# Results for single layers: band gap and electron affinity

Calculated quantities: band gap and electron affinity. Set: 6 single layers. Method: SCAN. Program: VASP. Structures used in these calculations had been relaxed with PBEsol.

```
crystal	band gap (eV)	electron affinity (eV)
BN	5.2	0.8
W2MoSe6	1.7	3.6
BAs	1.0	4.1
BP	1.1	4.1
BSb	0.4	4.2
Bi3SbSe6	0.9	5.0
```

Crystals with a larger band gap mostly have a smaller electron affinity. Bi3SbSe6 and BSb deviate from this tendency. Bi3SbSe6 has the larger band gap of the two (0.9 eV against 0.4 eV), yet its electron affinity is larger than that of BSb (5.0 eV against 4.2 eV). The largest value of band gap is found for BN, the smallest for BSb. The two values are 5.2 eV and 0.4 eV.